Crystals of space group P2_1/c that contain selenium, density and lattice parameter a from calculation

The table lists the density and lattice parameter a of 6 crystals of space group P2_1/c that contain selenium, calculated with LDA in VASP 6.6.1.

<table>
<tr><th>crystal</th><th>density (g/cm³)</th><th>a (Å)</th></tr>
<tr><td>OsSbSe</td><td>11.0</td><td>6.36</td></tr>
<tr><td>TaSeN</td><td>10.7</td><td>5.32</td></tr>
<tr><td>HfSe2</td><td>8.6</td><td>6.18</td></tr>
<tr><td>ZrSe2</td><td>6.2</td><td>6.23</td></tr>
<tr><td>GeSnSe4</td><td>5.6</td><td>6.63</td></tr>
<tr><td>SiSe2O6</td><td>4.2</td><td>4.90</td></tr>
</table>

The data give no consistent trend linking lattice parameter a to density.